# Mean nearest-neighbour distance and maximum atomic spin moment of films that contain oxygen

The table below lists the mean nearest-neighbour distance and maximum atomic spin moment of 10 films that contain oxygen, calculated with PBEsol in Quantum ESPRESSO.

\begin{tabular}{lrrrr}
\hline
crystal & crystal structure & film & mean nearest-neighbour distance (Å) & max. spin moment of an atom (μB) \\
\hline
Mg5Mn2Zn3O10(001) & – & 11 Å, Mn at the surface & 2.104 & 3.97 \\
Mn2CoO3(001) & Immm & 4.5 Å & 2.084 & 3.83 \\
Sr2CrO4(001) & I4/mmm & 18.8 Å & 2.083 & 1.50 \\
Li2MnO2(0001) & P-3m1 & 5.2 Å & 1.992 & 4.12 \\
MgNiO2(11-20) & R-3m & 4.5 Å & 1.981 & 1.07 \\
ZnCoSO(11-20) & P3m1 & 6.9 Å & 1.970 & 2.26 \\
MgCo3O4(100) & C2/m & 9.5 Å & 1.957 & 2.44 \\
Li2MnO2F(010) & Cc & 13.1 Å & 1.909 & 2.99 \\
VGeO4(100) & Cmmm & 9.5 Å & 1.841 & 0.74 \\
VO2(001) & rutile & 7.0 Å & 1.820 & 0.68 \\
\hline
\end{tabular}

Compare the mean nearest-neighbour distance and maximum atomic spin moment columns: a larger mean nearest-neighbour distance tends to go with a larger maximum atomic spin moment. Not every pair follows this. For Sr2CrO4(001) and Li2MnO2F(010) the mean nearest-neighbour distance is 2.083 Å and 1.909 Å, and the maximum atomic spin moment is 1.50 μB and 2.99 μB, so Sr2CrO4(001) has the larger mean nearest-neighbour distance but the smaller maximum atomic spin moment.